The table lists distance to the site's neighbours and change in volume per atom for 11 point defects in crystals that contain sulfur, calculated with r2SCAN in the unnamed code.

| crystal | crystal structure | defect | mean distance to neighbours (Å) | change in volume (%) |
|---|---|---|---|---|
| SrS3 | Aea2 | 12.5% Lu | 3.0259 | -2.9 |
| Sn2Pb5Se3S4 | Imm2 | 25% P | 2.9039 | -1.8 |
| NbS | NiAs type | N-doped, cell of 36 atoms | 2.2933 | -1.1 |
| Pb3TeS2 | P-3m1 | Cl-doped, cell of 24 atoms | 3.2253 | -0.8 |
| Rh3Pb2S2 | R-3m | Sb-doped, cell of 28 atoms | 2.7102 | -0.5 |
| Zn3Cd2Se4S | R3m | Ga-doped, cell of 40 atoms | 2.4294 | -0.2 |
| CaLa2S4 | I-42d | P-doped, cell of 28 atoms | 3.1218 | 0.3 |
| ZnCdHgS3 | Cm | As-doped, cell of 36 atoms | 2.5604 | 0.5 |
| ZnS | P6_3mc | Au-doped, cell of 48 atoms | 2.4520 | 0.6 |
| MnS | R-3m | Br-doped, cell of 28 atoms | 2.8093 | 1.1 |
| ThS2 | Pnma | I-doped, cell of 24 atoms | 3.3145 | 3.4 |

Of the crystals listed, I-doped ThS2 has the largest change in volume per atom (3.4 %) and SrS3 with 12.5% Lu the smallest change in volume per atom (-2.9 %). In this set, the distance to the site's neighbours does not follow the change in volume per atom in any clear way.